**Crystals that contain selenium: calculated mean nearest-neighbour distance and maximum zone-centre phonon frequency without LO shift**

The mean nearest-neighbour distance and maximum zone-centre phonon frequency without LO shift shown here for 7 crystals that contain selenium were not measured but calculated, with PET-OMat-S as implemented in UPET.

```
crystal      structure  mean nearest-neighbour distance (Å)  max. phonon at Γ, no LO shift (cm⁻¹)
LiAlSe2            R3m                                 2.38                                 454.9
Zn4PbSe5           R3m                                 2.53                                 215.0
Cd3Sn2Te4Se        R3m                                 3.05                                 132.6
Mg2Ge2Te3Se     P4/mmm                                 2.87                                 235.5
Ge4TeSe2S5          Cm                                 2.48                                 318.0
Cd2Pb2Te3Se       P3m1                                 2.93                                 139.4
GeSnSb4Se8        P2/m                                 2.72                                 192.4
```

- Of the crystals in the table, Cd3Sn2Te4Se had the largest mean nearest-neighbour distance, at 3.05 Å, and LiAlSe2 the smallest, at 2.38 Å.
- A tendency was apparent for the maximum zone-centre phonon frequency without LO shift to be lower in crystals whose mean nearest-neighbour distance was larger.
- This did not hold for Mg2Ge2Te3Se and Zn4PbSe5. The mean nearest-neighbour distance of Mg2Ge2Te3Se, 2.87 Å, exceeded that of Zn4PbSe5, 2.53 Å, but the maximum zone-centre phonon frequency without LO shift of Mg2Ge2Te3Se was higher, at 235.5 cm⁻¹ against 215.0 cm⁻¹.

The calculations gave no indication of whether every crystal considered could be synthesized. Some were known only as hypothetical structures.